Crystals of space group P6/mmm, longitudinal speed of sound and density

Below are the longitudinal speed of sound and density of 7 crystals of space group P6/mmm. All values were calculated with PET-MAD-S 1.6, using UPET.

```
crystal	longitudinal speed of sound (km/s)	density (g/cm³)
TaB2	6.487	12.291
VB2	10.390	5.203
WSe3	4.315	5.600
SrCaPt10	4.131	15.636
LaIr3Pb2	3.939	14.817
HfB2	6.419	11.331
NbB2	7.798	6.800
```

A higher longitudinal speed of sound generally goes with a lower density. Compare TaB2 with WSe3: the longitudinal speed of sound is 6.487 km/s and 4.315 km/s, so TaB2 has the higher longitudinal speed of sound. The density of TaB2 (12.291 g/cm³) is nevertheless higher than that of WSe3 (5.600 g/cm³). The density ranges from 5.203 g/cm³ for VB2 to 15.636 g/cm³ for SrCaPt10. Series with one element going down a group: VB2 5.203 g/cm³, NbB2 6.800 g/cm³, TaB2 12.291 g/cm³. The density rises throughout.